## Computed density of states near the Fermi level and distance to the site's neighbours for a set of point defects in crystals that contain germanium

We calculated the density of states near the Fermi level and distance to the site's neighbours of 10 point defects in crystals that contain germanium with PBE in VASP. The results are collected in the table below.

<table>
<tr><th>crystal</th><th>crystal structure</th><th>defect</th><th>DOS within 0.4 eV of the Fermi level (states/eV per atom)</th><th>mean distance to neighbours (Å)</th></tr>
<tr><td>Ni7PdSi4Ge4</td><td>Pm</td><td>25% In</td><td>0.31</td><td>2.670</td></tr>
<tr><td>Si3GeC2</td><td>Cmc2_1</td><td>As-doped, cell of 24 atoms</td><td>0.17</td><td>2.337</td></tr>
<tr><td>CdGeN2</td><td>P3m1</td><td>25% Al, +1% biaxial strain in the (0001) plane</td><td>0.23</td><td>1.820</td></tr>
<tr><td>Pd4SiGe</td><td>P-6</td><td>As-doped, cell of 36 atoms</td><td>0.22</td><td>2.638</td></tr>
<tr><td>Si2GeC</td><td>R3m</td><td>Ga-doped, cell of 32 atoms</td><td>0.15</td><td>2.154</td></tr>
<tr><td>Ti4Si7Ge</td><td>C2</td><td>14.3% Ga</td><td>0.45</td><td>2.727</td></tr>
<tr><td>NiPd2IrGe2</td><td>P4/nmm</td><td>25% In</td><td>0.37</td><td>2.702</td></tr>
<tr><td>Ni8Si3Ge</td><td>Pm</td><td>12.5% Au</td><td>0.45</td><td>2.722</td></tr>
<tr><td>Si5GeC4</td><td>Cm</td><td>P-doped, cell of 30 atoms</td><td>0.14</td><td>1.852</td></tr>
<tr><td>Si3Ge3Sn2</td><td>P3m1</td><td>8.33% Al</td><td>0.10</td><td>2.567</td></tr>
</table>

When the crystals are compared by density of states near the Fermi level, those with a higher density of states near the Fermi level mostly also have a larger distance to the site's neighbours. Compare CdGeN2 with 25% Al and Si3Ge3Sn2 with 8.33% Al. CdGeN2 with 25% Al has the higher density of states near the Fermi level, 0.23 states/eV per atom against 0.10 states/eV per atom. Its distance to the site's neighbours, however, is smaller: 1.820 Å against 2.567 Å. The 3 crystals that contain nickel have a mean density of states near the Fermi level of 0.38 states/eV per atom. The mean for the other crystals is 0.21 states/eV per atom.